For 11 arsenic-doped crystals, I calculated the distance to the site's neighbours, substitution energy and gap between filled and empty levels with HSE06 in the unnamed code. The results are in the table below.

| crystal | crystal structure | defect | mean distance to neighbours (Å) | substitution energy (eV) | gap between filled and empty levels (eV) |
|---|---|---|---|---|---|
| TiO2 | I4_1/amd | As-doped, cell of 30 atoms | 2.4307 | 7.7 | 1.62 |
| Mg3Nb6O11 | P-3m1 | As-doped, cell of 40 atoms | 2.4942 | 6.2 | 0.00 |
| TiFe4Si3 | P4/mmm | As-doped, cell of 32 atoms | 2.3799 | 3.0 | 0.00 |
| Ag2HgGeTe3S | Cm | As-doped, cell of 32 atoms | 2.5119 | 1.3 | 0.00 |
| BeSiN2 | Pna2_1 | As-doped, cell of 64 atoms | 2.0804 | 6.6 | 4.86 |
| LaAlO3 | R-3c | As-doped, cell of 40 atoms | 2.0667 | 7.9 | 3.69 |
| Sn3PbTe4 | Cmmm | As-doped, cell of 32 atoms | 2.9715 | 0.9 | 0.00 |
| Cu3PSe4 | I-42m | As-doped, cell of 32 atoms | 2.3750 | 0.2 | 0.89 |
| Ga2S3 | Cc | As-doped, cell of 40 atoms | 2.4379 | 2.0 | 1.20 |
| ZrSiO4 | I4_1/amd | As-doped, cell of 48 atoms | 2.1332 | 9.3 | 2.11 |
| In4CuAg3Te8 | P-4 | As-doped, cell of 32 atoms | 2.5568 | 1.4 | 0.00 |

The 3 crystals that contain tellurium have a mean gap between filled and empty levels of 0.00 eV, the others one of 1.80 eV. Crystals with a larger distance to the site's neighbours tend, on the whole, to have a smaller gap between filled and empty levels. An exception can be seen in As-doped TiO2, whose distance to the site's neighbours (2.4307 Å) is larger than that of As-doped Cu3PSe4 (2.3750 Å), while its gap between filled and empty levels (1.62 eV) is larger than that of As-doped Cu3PSe4 (0.89 eV). The defect energies are for neutral defects, with atoms exchanged with the pure elements.